Calculations with RPBE in SIESTA 5.4.2 gave the electron affinity, band gap and ionisation energy of the 9 films that contain oxygen listed here. Before these calculations, all structures had been relaxed using PBEsol.

| crystal | crystal structure | film | electron affinity (eV) | band gap (eV) | ionisation energy (eV) |
|---|---|---|---|---|---|
| LaCuSeO(100) | P4/nmm | 8.0 Å | 1.805 | 1.55 | 3.4 |
| Mg4ZnO5(001) | Immm | 22.4 Å | 2.057 | 2.06 | 4.1 |
| Sr2MgB2O6(100) | C2/m | 3.9 Å | 0.476 | 3.07 | 3.5 |
| Nb2O5(100) | C2/m | 6.4 Å | 3.667 | 1.72 | 5.4 |
| SiO2(100) | P2_1 | 8.7 Å | 2.680 | 5.48 | 8.2 |
| Al2O3(10-11) | R-3c | 3.9 Å | 3.433 | 3.47 | 6.9 |
| YNbO4(001) | P2/c | 10.5 Å | 3.331 | 3.47 | 6.8 |
| TiO2(010) | P2_1/c | 9.7 Å | 1.714 | 2.00 | 3.7 |
| MgZn3O4(010) | Cm | 4.9 Å | 3.101 | 2.21 | 5.3 |

The table showed a tendency for crystals of higher ionisation energy to have a larger band gap. An exception was Nb2O5(100): its ionisation energy of 5.4 eV was higher than the 3.5 eV of Sr2MgB2O6(100), yet its band gap, 1.72 eV, was smaller than that of Sr2MgB2O6(100), 3.07 eV. Of the crystals listed, SiO2(100) had the largest band gap, 5.48 eV, and LaCuSeO(100) had the smallest band gap, 1.55 eV.